Elastic constant C13, Debye temperature, shear modulus and mean nearest-neighbour distance of crystals of space group P-31m: calculated values

Listed below are 9 crystals of space group P-31m with their elastic constant C13, Debye temperature, shear modulus and mean nearest-neighbour distance. These are calculated values, obtained with PET-OMat-S in UPET 0.3.1.

```
crystal   C13 (GPa)  elastic Debye temperature (K)  shear modulus (GPa)  mean nearest-neighbour distance (Å)
Al2MoO6      139.85                         898.03                159.1                               1.9139
FeCo8Ni3      68.01                         480.02                 92.5                               2.4804
CaAs2O6       50.12                         538.78                 60.8                               1.9260
La2MoO6       99.65                         364.04                 41.5                               2.0602
CdBi2O6       52.72                         285.82                 34.4                               2.1802
SrNi2O6       69.86                         400.43                 34.3                               1.9311
SrPt2O6       60.80                         296.31                 34.1                               2.0563
SrPd2O6       59.65                         346.74                 32.5                               2.0420
CdPb2Cl6      26.02                         166.35                 10.8                               2.7469
```

Of the crystals in the table, Al2MoO6 has the highest Debye temperature, at 898.03 K, and CdPb2Cl6 has the lowest Debye temperature, at 166.35 K. The Debye temperature and the shear modulus tend to rise together: crystals with a higher Debye temperature mostly show a higher shear modulus.

For SrPd2O6 and CdBi2O6 the tendency is reversed. The Debye temperature is 346.74 K for SrPd2O6 and 285.82 K for CdBi2O6, while the shear modulus is 32.5 GPa and 34.4 GPa, so that the shear modulus of SrPd2O6 is lower despite its higher Debye temperature. For SrNi2O6 400.43 K, SrPd2O6 346.74 K, SrPt2O6 296.31 K, in which one element is replaced by the next one down its group, the Debye temperature falls each time.